We calculated the formation energy, effective hole mass and density of 16 crystals of space group I-42m with LDA, using CP2K 2026.2. The results are shown in the table below.

| crystal | formation energy (eV/atom) | hole mass (mₑ) | density (g/cm³) |
|---|---|---|---|
| ZnGa2SiAs4 | −0.251 | 0.13 | 5.1 |
| Ga4AsP3 | −0.401 | 0.17 | 4.6 |
| Al4GeSb2Te | −0.198 | 0.20 | 4.2 |
| Al2CuAgTe4 | −0.306 | 0.21 | 5.5 |
| ZnAl2SiAs4 | −0.331 | 0.22 | 4.3 |
| Zn4TeSe2S | −0.667 | 0.25 | 5.4 |
| Al4AsP3 | −0.601 | 0.32 | 2.8 |
| Mg2GaAgSe4 | −0.779 | 0.34 | 4.5 |
| Zn2GaAgS4 | −0.774 | 0.44 | 4.6 |
| Zn2AlAgS4 | −0.902 | 0.50 | 4.2 |
| Cs2GaInSe4 | −0.925 | 0.51 | 5.3 |
| Rb2GaInSe4 | −0.927 | 0.53 | 5.1 |
| K2GaInSe4 | −0.938 | 0.73 | 4.7 |
| Mg2AlAgS4 | −1.157 | 1.64 | 3.0 |
| YTi2AgO6 | −3.001 | 1.77 | 6.0 |
| Ti2InAgO6 | −2.372 | 2.08 | 6.4 |

There is a tendency in the table: where the formation energy is higher, the effective hole mass is usually smaller. It is a tendency, not a strict law, so some crystals may not follow it. Al2CuAgTe4 does not follow this pattern. Its formation energy of −0.306 eV/atom is higher than the −0.401 eV/atom of Ga4AsP3, yet its effective hole mass, 0.21 mₑ, is larger than that of Ga4AsP3 (0.17 mₑ). Consider the series K2GaInSe4 0.73 mₑ, Rb2GaInSe4 0.53 mₑ, Cs2GaInSe4 0.51 mₑ. Only one element changes here, each time to the next one down the same group, and the effective hole mass goes down at each step.